Shear modulus and volume per atom for a set of crystals that contain selenium

We calculated the shear modulus and volume per atom of 10 crystals that contain selenium with PET-MAD-S 1.6, using UPET 0.3.1, and collected the results in the table below.

```json
[
  {"crystal": "CsK3Se6 (Cm)", "shear modulus (GPa)": 9, "volume per atom (Å³)": 33.13},
  {"crystal": "Sn2Pb2Te3Se (C2/m)", "shear modulus (GPa)": 21, "volume per atom (Å³)": 32.51},
  {"crystal": "Zn4Te2SeS (Cm)", "shear modulus (GPa)": 27, "volume per atom (Å³)": 24.74},
  {"crystal": "Zn2HgSeS2 (Imm2)", "shear modulus (GPa)": 23, "volume per atom (Å³)": 22.64},
  {"crystal": "ScBSe3 (I-4m2)", "shear modulus (GPa)": 43, "volume per atom (Å³)": 20.65},
  {"crystal": "ZnHg2SeS2 (Cm)", "shear modulus (GPa)": 19, "volume per atom (Å³)": 24.78},
  {"crystal": "HfSn3TeSe2S5 (P1)", "shear modulus (GPa)": 23, "volume per atom (Å³)": 25.57},
  {"crystal": "Zn3Te2Se (P3m1)", "shear modulus (GPa)": 26, "volume per atom (Å³)": 26.57},
  {"crystal": "Ag3AsSe4 (Pmn2_1)", "shear modulus (GPa)": 11, "volume per atom (Å³)": 25.17},
  {"crystal": "Cs2Rb2Se3S3 (Cm)", "shear modulus (GPa)": 9, "volume per atom (Å³)": 34.55}
]
```

Crystals with a higher shear modulus tend to have a smaller volume per atom, though not in every case. For Zn3Te2Se against ZnHg2SeS2 it works the other way: the higher shear modulus belongs to Zn3Te2Se (26 GPa against 19 GPa), but the volume per atom of Zn3Te2Se is larger (26.57 Å³ against 24.78 Å³).